The table below lists 11 crystals of space group Amm2 that contain oxygen with their shear modulus, maximum zone-centre phonon frequency without LO shift and bulk modulus, all of them calculated with PET-OMat-S in UPET.

| crystal | shear modulus (GPa) | max. phonon at Γ, no LO shift (cm⁻¹) | bulk modulus (GPa) |
|---|---|---|---|
| Hf3WO8 | 101 | 652.12 | 180 |
| ZrHf2MoO8 | 92 | 651.30 | 175 |
| RuWO5 | 87 | 891.12 | 186 |
| WGeO5 | 77 | 847.75 | 166 |
| KHf2BiO6 | 70 | 749.72 | 136 |
| NbFePb2O6 | 35 | 672.29 | 97 |
| TiCo2WO8 | 34 | 909.65 | 62 |
| HfCo2WO8 | 26 | 892.01 | 50 |
| ZrCo2WO8 | 25 | 890.83 | 49 |
| CaZn2CdO4 | 21 | 544.13 | 94 |
| YVPb2O6 | 20 | 821.04 | 56 |

Of all the crystals here, the shear modulus is highest for Hf3WO8 (101 GPa) and lowest for YVPb2O6 (20 GPa). The shear modulus and the bulk modulus go the same way on the whole, in that the higher the one, the higher the other, as a rule rather than without fail. An exception is HfCo2WO8: its shear modulus is higher than that of CaZn2CdO4 (26 GPa against 21 GPa), yet its bulk modulus is lower (50 GPa against 94 GPa). For TiCo2WO8 34 GPa, ZrCo2WO8 25 GPa, HfCo2WO8 26 GPa, where one element moves down a group and nothing else changes, the shear modulus is not monotonic.